## Point defects in crystals that contain oxygen: substitution energy, maximum gap near the Fermi level and change in volume per atom

Calculations with PBEsol in the unnamed plane-wave code supply the substitution energy, maximum gap near the Fermi level and change in volume per atom of 8 point defects in crystals that contain oxygen, and these values make up the table below.

| crystal | crystal structure | defect | substitution energy (eV) | max. gap near the Fermi level (eV) | change in volume (%) |
|---|---|---|---|---|---|
| AlAgO2 | Pna2_1 | Cd-doped, cell of 32 atoms | 6.654 | 0.517 | 2.7 |
| MgWO4 | P2/c | Cu-doped, cell of 24 atoms | 5.400 | 1.893 | −0.6 |
| TaSbO5 | Pm | N-doped, cell of 28 atoms | 4.550 | 1.086 | 0.3 |
| NaLiNb2O6 | R3 | H-doped, cell of 40 atoms | 4.455 | 2.684 | −0.1 |
| GeO2 | P4_2/mnm | F-doped, cell of 24 atoms | 0.970 | 0.982 | 3.8 |
| CaTiO3 | Pnma | Ta-doped, cell of 40 atoms | 0.752 | 2.605 | 1.3 |
| La2Ti2O7 | Cmc2_1 | Y-doped, cell of 44 atoms | −0.206 | 2.886 | −0.9 |
| Ag2O3 | Fdd2 | Pb-doped, cell of 30 atoms | −2.248 | 0.363 | 1.6 |

Of the crystals in the table, F-doped GeO2 has the largest change in volume per atom, at 3.8 %, and Y-doped La2Ti2O7 the smallest, at −0.9 %. A general tendency may be observed here: the larger the maximum gap near the Fermi level, the smaller, as a rule, the change in volume per atom. One exception is F-doped GeO2. Its maximum gap near the Fermi level of 0.982 eV exceeds the 0.363 eV of Pb-doped Ag2O3, while its change in volume per atom, at 3.8 %, is larger than that of Pb-doped Ag2O3, at 1.6 %.